**Crystals that contain fluorine: density and mean nearest-neighbour distance**

I ran SevenNet-0 calculations in SevenNet on 12 crystals that contain fluorine to get their density and mean nearest-neighbour distance. The table gives the results. Mean atomic masses follow from the formulas and are given here only for comparison.

```
crystal     structure  density (g/cm³)  mean atomic mass (u)  mean nearest-neighbour distance (Å)
Y4N3F3           P2/m             5.03                  45.5                               2.2807
Mn3ZnF8         P-42m             4.34                  31.8                               2.0964
Li3AgF4         Im-3m             3.92                  25.6                               2.4149
CsRb3Br2F2     I4/mmm             3.41                  73.4                               3.2597
Cs2NaFeF6       Fm-3m             4.36                  45.9                               2.2622
MnZnCo2F8          Pm             4.28                  32.5                               2.0666
Rb2LiFeF6       P-3m1             3.53                  34.8                               2.1888
FeF3             R-3c             3.32                  28.2                               1.9557
Na2AlNiF7        Imma             3.26                  24.1                               1.9535
Cd3Br3ClF2       Fmm2             3.92                  72.3                               2.4299
K2TiF6          P-3m1             2.84                  26.7                               2.1158
ZnPb2F6        I4/mmm             7.51                  66.0                               2.2477
```

Where the mean atomic mass is higher, the mean nearest-neighbour distance tends to be larger too, with some exceptions. MnZnCo2F8 does not fit this: its mean atomic mass is higher than that of Li3AgF4 (32.5 u against 25.6 u), yet its mean nearest-neighbour distance is smaller (2.0666 Å against 2.4149 Å). CsRb3Br2F2 and Cd3Br3ClF2 have nearly the same mean atomic mass (73.4 u and 72.3 u), but clearly different values of mean nearest-neighbour distance: 3.2597 Å and 2.4299 Å.